Below, 15 films with (010) faces are listed together with their surface energy and mean nearest-neighbour distance. All values were obtained from calculations with MACE-MPA-0 in MACE.

| crystal | crystal structure | film | surface energy (J/m²) | mean nearest-neighbour distance (Å) |
|---|---|---|---|---|
| Fe3Co2Pt(010) | Cmmm | 17.5 Å | 2.460 | 2.54 |
| CoNiSiGe(010) | Pmc2_1 | 17.5 Å | 1.972 | 2.29 |
| Si2GeC(010) | Cm | 8.6 Å | 1.089 | 2.01 |
| LaNiC2(010) | Amm2 | 9.1 Å | 1.521 | 1.84 |
| WP2(010) | Cmc2_1 | 11.2 Å | 1.206 | 2.28 |
| ZnBe3O4(010) | Amm2 | 17.0 Å | 1.176 | 1.67 |
| FeNi(010) | P4/mmm | 5.4 Å | 2.435 | 2.46 |
| ScNbSi2(010) | Pmc2_1 | 15.6 Å | 1.886 | 2.52 |
| Sc2AlN3(010) | Immm | 8.9 Å | 1.145 | 2.11 |
| CrP(010) | Pnma | 9.1 Å | 1.929 | 2.30 |
| NbPt2(010) | Immm | 6.0 Å | 2.583 | 2.76 |
| W2MoSi6(010) | Fmmm | 7.9 Å | 2.304 | 2.57 |
| TiTaSi2(010) | Immm | 6.8 Å | 1.278 | 2.60 |
| WMo(010) | Cmme | 4.5 Å | 2.820 | 2.63 |
| TiVO4(010) | Pc | 13.7 Å | 0.623 | 1.87 |

The mean nearest-neighbour distance ranges from 1.67 Å for ZnBe3O4(010) to 2.76 Å for NbPt2(010). In most cases, the surface energy is higher where the mean nearest-neighbour distance is larger. The tendency is not followed by TiTaSi2(010) and CoNiSiGe(010). Although the mean nearest-neighbour distance of TiTaSi2(010) is larger (2.60 Å against 2.29 Å), its surface energy is lower than that of CoNiSiGe(010) (1.278 J/m² against 1.972 J/m²). A similar exception is presented by Sc2AlN3(010) in comparison with LaNiC2(010). Although a larger mean nearest-neighbour distance is computed for Sc2AlN3(010) (2.11 Å, against 1.84 Å for LaNiC2(010)), a surface energy of 1.145 J/m² is obtained, which is lower than the value of 1.521 J/m² for LaNiC2(010). Although the mean nearest-neighbour distance is almost equal for LaNiC2(010) (1.84 Å) and TiVO4(010) (1.87 Å), the surface energy differs markedly, being 1.521 J/m² and 0.623 J/m² respectively.